In this section we look at 14 films that contain germanium, whose ionisation energy and band gap were calculated with r2SCAN in GPAW 26.7.0 and are given in the table below.

| crystal | crystal structure | film | ionisation energy (eV) | band gap (eV) |
|---|---|---|---|---|
| Mg2Ge3O8(100) | C2/m | 9.7 Å | 5.652 | 3.960 |
| CsGeBr2Cl(010) | Cm | 4.0 Å | 6.057 | 3.852 |
| ZrGeO4(010) | P2_1/c | 4.7 Å | 7.811 | 3.471 |
| GeSnO4(100) | P-42_1m | 4.6 Å | 8.788 | 3.212 |
| Ge2N2O(110) | Cmc2_1 | 9.8 Å | 6.797 | 2.547 |
| Si3GeSn2(11-20) | P3m1 | 4.1 Å, H-capped | 5.170 | 2.180 |
| Ge2SiN4(010) | P2_1/m | 6.0 Å | 6.392 | 1.777 |
| Si2GeSnC2(010) | Cm | 3.4 Å | 5.186 | 1.582 |
| Ge3Sn(10-10) | P-3m1 | 3.6 Å, H-capped | 4.861 | 1.391 |
| Si3Ge(010) | Pmc2_1 | 6.7 Å, H-capped | 4.734 | 1.279 |
| GeSn(10-10) | wurtzite | 7.5 Å, H-capped | 4.641 | 1.058 |
| GeSnSe2(110) | Cmc2_1 | 8.3 Å | 4.785 | 0.947 |
| GeSnN2(010) | Ima2 | 11.5 Å | 4.514 | 0.802 |
| Ge5C(11-20) | P3m1 | 7.5 Å | 4.707 | 0.165 |

- The table suggests that the band gap generally follows the ionisation energy: crystals whose ionisation energy is higher mostly have a band gap that is larger too.
- GeSnO4(100) is one case that doesn't fit. Its ionisation energy of 8.788 eV is higher than the 5.652 eV of Mg2Ge3O8(100). Its band gap of 3.212 eV is smaller than the 3.960 eV of Mg2Ge3O8(100).
- Among the crystals, 4 contain oxygen. Their band gap averages 3.298 eV, and that of the others averages 1.503 eV.